Calculated outward shift of the neighbours, maximum shift of a host atom and defect formation energy of point defects in crystals that contain phosphorus

Using MACE-MPA-0 as implemented in MACE, the outward shift of the neighbours, maximum shift of a host atom and defect formation energy were computed for 12 point defects in crystals that contain phosphorus. The table summarizes these values.

| crystal | crystal structure | defect | mean outward shift of neighbours (Å) | max. shift of a host atom (Å) | defect formation energy (eV) |
|---|---|---|---|---|---|
| Sc2PBr3 | P4/mmm | P-on-Br antisite (2-fold site), cell of 24 atoms | −0.121 | 0.22 | 3.4 |
| GaAlP2 | R3m | Ga-on-Al antisite (site 1 of 2), −2.4% biaxial strain in the (0001) plane, cell of 32 atoms | 0.004 | 0.01 | 0.4 |
| AlGa2In2P5 | Cm | Ga-on-P antisite (next to 2 Al, 1 Ga and 1 In), cell of 30 atoms | 0.052 | 0.12 | 1.6 |
| Ga2In3As3P2 | R3m | Ga vacancy (next to 1 As and 3 P), cell of 29 atoms | −0.567 | 2.19 | 2.5 |
| Al3SbAsP | P3m1 | As-on-P antisite, cell of 24 atoms | 0.063 | 0.09 | 0.1 |
| AlIn4As4P | Cm | Al-on-In antisite (site 4 of 4), cell of 30 atoms | −0.150 | 0.16 | −0.4 |
| AlGa2InP4 | P-4m2 | In-on-Ga antisite, cell of 32 atoms | 0.130 | 0.14 | 0.5 |
| Al2AsP | Cm | Al vacancy (site 1 of 6), cell of 47 atoms | −0.137 | 0.35 | 3.7 |
| Ga4AsP3 | P-43m | As vacancy, cell of 31 atoms | −0.430 | 0.43 | 2.5 |
| WP | WC type | P-on-W antisite, cell of 36 atoms | −0.010 | 0.09 | 2.7 |
| Al3As2P | P3m1 | P vacancy (site 1 of 2), cell of 35 atoms | −0.277 | 0.45 | 3.7 |
| AsP | – | As-on-P antisite (site 3 of 3), sheet, cell of 36 atoms | 0.067 | 0.12 | 0.0 |

The maximum shift of a host atom and the outward shift of the neighbours tend to move in opposite directions: most crystals with a larger maximum shift of a host atom have a smaller outward shift of the neighbours. Not every pair follows this rule. With 0.14 Å against 0.01 Å, the In-on-Ga antisite in AlGa2InP4 has a larger maximum shift of a host atom than the Ga-on-Al antisite in GaAlP2, but its outward shift of the neighbours is larger: 0.130 Å compared with 0.004 Å. Of all the entries, the Ga-on-Al antisite in GaAlP2 shows the smallest maximum shift of a host atom and the Ga vacancy in Ga2In3As3P2 the largest, with values of 0.01 Å and 2.19 Å respectively. The defects are neutral, and their energies refer to atoms exchanged with the pure elements.